Below we give the formation energy, minimum optical phonon frequency and Young's modulus for 18 crystals of space group Imma, as calculated with PET-OMat-S in UPET 0.3.1.

```
crystal  formation energy (eV/atom)  min. optical phonon at Γ (cm⁻¹)  Young's modulus (GPa)
CeCoRu                       -0.260                            27.32                   34.6
SiGePb                        0.251                            28.84                   43.7
AlPtPb                       -0.324                           -48.17                   55.6
CeFeRu                       -0.208                            86.20                   57.3
TiSnS4                       -0.771                          -121.70                   63.0
YZnIn                        -0.380                            35.71                   80.8
LiAuIr                       -0.083                            28.35                  128.4
ScMnCo                       -0.266                           130.35                  130.3
HfVW                         -0.118                           111.63                  135.4
ZrFePd                       -0.362                            43.36                  137.4
LuFePt                       -0.737                            83.82                  159.5
TiFePd                       -0.218                           -36.71                  164.0
TiTaMo                       -0.058                           130.95                  180.7
Zr2SiN4                      -1.139                          -220.57                  205.9
TaCoCu                       -0.018                           -43.64                  213.4
Hf2SiN4                      -1.232                          -156.54                  236.4
FePdB2                       -0.089                            94.91                  236.6
FeCoB2                       -0.357                           175.02                  359.9
```

The Young's modulus ranges from 34.6 GPa for CeCoRu to 359.9 GPa for FeCoB2. No systematic connection between Young's modulus and minimum optical phonon frequency appears in these data. Although the Young's modulus of Hf2SiN4 (236.4 GPa) is close to that of FePdB2 (236.6 GPa), their minimum optical phonon frequency differs clearly, at -156.54 cm⁻¹ and 94.91 cm⁻¹. Negative values in the table stand for imaginary frequencies. Where one appears, the structure does not remain stable in this form.